## Formation energy, mean nearest-neighbour distance and density of crystals of two elements

The data set contains 14 crystals of two elements. For each, the formation energy, mean nearest-neighbour distance and density were calculated with PET-OMAD-S, using UPET 0.3.1.

| crystal | structure | formation energy (eV/atom) | mean nearest-neighbour distance (Å) | density (g/cm³) |
|---|---|---|---|---|
| LiPt7 | Fm-3m | -0.2484 | 2.740 | 19.594 |
| RuMo | WC type | 0.0646 | 2.703 | 11.450 |
| RuPb2 | rutile | 0.3092 | 2.662 | 11.146 |
| PbBi | rock salt | 0.0751 | 3.199 | 10.553 |
| Pt2Si3 | P6_3/mmc | -0.5814 | 2.456 | 9.975 |
| WSi2 | P6_222 | -0.3866 | 2.563 | 9.970 |
| CuSe2 | Pnnm | -0.1144 | 2.415 | 6.518 |
| Y5Sb3 | P6_3/mcm | -1.0371 | 3.049 | 6.333 |
| BiS3 | R3m | 0.1100 | 2.557 | 5.061 |
| InP | wurtzite | -0.2005 | 2.544 | 4.761 |
| Si3Ge5 | Cm | 0.0151 | 2.396 | 4.300 |
| Si4Sn | C2 | 0.0736 | 2.399 | 3.421 |
| Li2Ga | Cmcm | -0.3057 | 2.630 | 3.093 |
| Si5C3 | C2/c | 0.1085 | 1.816 | 2.904 |

As a tendency, the density is higher for crystals whose mean nearest-neighbour distance is larger. Li2Ga and CuSe2 run against the tendency: with a mean nearest-neighbour distance of 2.630 Å against 2.415 Å, Li2Ga has the larger mean nearest-neighbour distance, whereas its density, 3.093 g/cm³ against 6.518 g/cm³, is lower. A similar mean nearest-neighbour distance does not imply a similar density: LiPt7 (2.740 Å, 19.594 g/cm³) and RuMo (2.703 Å, 11.450 g/cm³) are an example. Within the table, the mean nearest-neighbour distance is largest for PbBi, at 3.199 Å, and smallest for Si5C3, at 1.816 Å.